**Table of crystals that contain indium with computed basal-plane thermal expansion coefficient at 300 K, heat capacity at 300 K, Grüneisen parameter and refractive index**

For 6 crystals that contain indium, we calculated basal-plane thermal expansion coefficient at 300 K, heat capacity at 300 K, Grüneisen parameter and refractive index with PBEsol as implemented in VASP, and the results are collected below.

| crystal | structure | basal-plane thermal expansion coefficient at 300 K (×10⁻⁶/K) | isobaric heat capacity at 300 K (J/(K·mol of atoms)) | Grüneisen parameter at 300 K | long-wavelength refractive index |
|---|---|---|---|---|---|
| RbInTe2 | I4/mcm | 33.06 | 25.2 | 1.3 | 2.742 |
| Al2InAsP2 | P3m1 | 2.87 | 21.9 | 0.4 | 3.093 |
| NaInO2 | R-3m | 10.31 | 21.4 | 1.4 | 1.979 |
| GaInF6 | R-3 | 34.14 | 21.2 | 0.6 | 1.536 |
| GaInO3 | P6_3/mmc | 7.47 | 19.6 | 1.2 | 2.132 |
| Sc2AlInN4 | R-3m | 8.77 | 19.4 | 1.9 | 2.918 |

The refractive index runs from 1.536 for GaInF6 up to 3.093 for Al2InAsP2. There is a clear tendency in the table for a larger basal-plane thermal expansion coefficient at 300 K to come with a lower refractive index. The tendency does not hold for RbInTe2 compared with NaInO2. Although the basal-plane thermal expansion coefficient at 300 K of RbInTe2 is larger, at 33.06 ×10⁻⁶/K against 10.31 ×10⁻⁶/K, its refractive index of 2.742 is higher than the 1.979 of NaInO2.